Density, formation energy and volume per atom of crystals that contain indium, calculated values

I computed the density, formation energy and volume per atom for 15 crystals that contain indium with AM05, using VASP 6.6.1, and collect the results in the following table.

```
crystal            density (g/cm³)  formation energy (eV/atom)  volume per atom (Å³)
LaIn2 (Imma)                 7.462                       -0.55                 27.34
Al2InSb2As (P3m1)            4.649                       -0.11                 29.01
In7CuAu4 (P-43m)            10.262                       -0.15                 22.32
InTlPb2I6 (Amm2)             6.031                       -0.66                 41.16
In3Os (P4_2/mnm)             9.960                        0.03                 22.29
Li4GaIn2As (R-3m)            4.830                       -0.30                 17.28
In5Sb4P (R3m)                5.495                       -0.09                 33.00
AlGaInP3 (P3m1)              3.831                       -0.36                 22.00
InAuTe2 (P3m1)               7.091                       -0.16                 33.20
In2Rh (P4/mmm)               8.869                       -0.32                 20.75
In2Ni3Sb (P6/mmm)            8.734                       -0.20                 16.71
Ga2InSb3 (Imm2)              5.577                       -0.11                 30.74
Ga3In2Sb5 (R3m)              5.570                       -0.10                 31.23
In7Au4Pd (P-43m)            10.468                       -0.19                 22.45
InPbI3 (Cmcm)                5.716                       -0.61                 40.83
```

Sorting the crystals by volume per atom does not bring their density into any recognisable order. The density is the mean atomic mass divided by the volume per atom. With the mass in u and the volume in Å³, I multiply by 1.6605 to get g/cm³. The volume per atom ranges from 16.71 Å³ for In2Ni3Sb up to 41.16 Å³ for InTlPb2I6.